# Ionisation energy and surface energy for a set of films that contain gallium

Listed below are 11 films that contain gallium together with their ionisation energy and surface energy, as calculated in GPAW at the PBE level.

| crystal | crystal structure | film | ionisation energy (eV) | surface energy (J/m²) |
|---|---|---|---|---|
| Al2GaAsP2(010) | Imm2 | 5.9 Å | 5.282 | 0.95 |
| Al2Ga2InAs5(010) | Cm | 6.2 Å | 5.148 | 0.62 |
| Al5GaSb6(010) | Cm | 19.8 Å | 4.759 | 0.57 |
| AlGa2SbAs2(11-20) | P3m1 | 6.3 Å | 4.996 | 0.56 |
| CaGa2As2(11-20) | R-3m | 4.0 Å | 4.075 | 0.55 |
| AlGa2As3(010) | Imm2 | 18.3 Å | 5.076 | 0.55 |
| GaAs(10-10) | wurtzite | 14.1 Å | 4.894 | 0.48 |
| GaIn2SbAs2(010) | Imm2 | 13.1 Å | 4.572 | 0.47 |
| GaCuS2(110) | I-42d | 5.7 Å | 5.509 | 0.41 |
| GaSb(110) | zinc blende | 4.4 Å | 4.845 | 0.37 |
| CsGaS2(001) | C2/c | 8.3 Å | 5.242 | 0.36 |

The highest surface energy in the table belongs to Al2GaAsP2(010), at 0.95 J/m², and the lowest to CsGaS2(001), at 0.36 J/m². We find no clear pattern linking the surface energy to the ionisation energy in this set. The mean surface energy is 0.65 J/m² among the 5 crystals that contain aluminium and 0.44 J/m² among those that do not.